For 8 crystals of two elements, the table reports Fermi velocity and density of states near the Fermi level as obtained from calculations with revPBE. These calculations were carried out in FLEUR. The geometries used here come from an earlier relaxation with r2SCAN. The mean atomic mass is included for reference. It is obtained from the formula rather than computed.

<table>
<tr><th>crystal</th><th>structure</th><th>mean Fermi velocity (×10⁵ m/s)</th><th>DOS within 0.2 eV of the Fermi level (states/eV per atom)</th><th>mean atomic mass (u)</th></tr>
<tr><td>AlPd</td><td>CsCl type</td><td>10.490</td><td>0.315</td><td>67</td></tr>
<tr><td>NbGe2</td><td>I4/mmm</td><td>6.942</td><td>0.312</td><td>79</td></tr>
<tr><td>LaGa2</td><td>P6/mmm</td><td>4.687</td><td>0.543</td><td>93</td></tr>
<tr><td>AlCo</td><td>CsCl type</td><td>3.173</td><td>0.411</td><td>43</td></tr>
<tr><td>MoB</td><td>Cmcm</td><td>5.725</td><td>0.451</td><td>53</td></tr>
<tr><td>YGa2</td><td>P6/mmm</td><td>6.541</td><td>0.395</td><td>76</td></tr>
<tr><td>SrGa2</td><td>P6/mmm</td><td>5.435</td><td>0.435</td><td>76</td></tr>
<tr><td>AlRh</td><td>CsCl type</td><td>5.735</td><td>0.269</td><td>65</td></tr>
</table>

In most cases, a higher Fermi velocity goes with a lower density of states near the Fermi level. AlPd runs against this tendency when compared with AlRh. Its Fermi velocity is higher, with 10.490 ×10⁵ m/s as opposed to 5.735 ×10⁵ m/s. Its density of states near the Fermi level, however, is higher, with 0.315 states/eV per atom as opposed to 0.269 states/eV per atom. A further exception is MoB, which has a higher Fermi velocity than AlCo (5.725 ×10⁵ m/s against 3.173 ×10⁵ m/s). Its density of states near the Fermi level, however, is higher, at 0.451 states/eV per atom against 0.411 states/eV per atom. Crystals that contain gallium number 3 in this table. Their mean density of states near the Fermi level is 0.458 states/eV per atom, compared with 0.352 states/eV per atom for the others.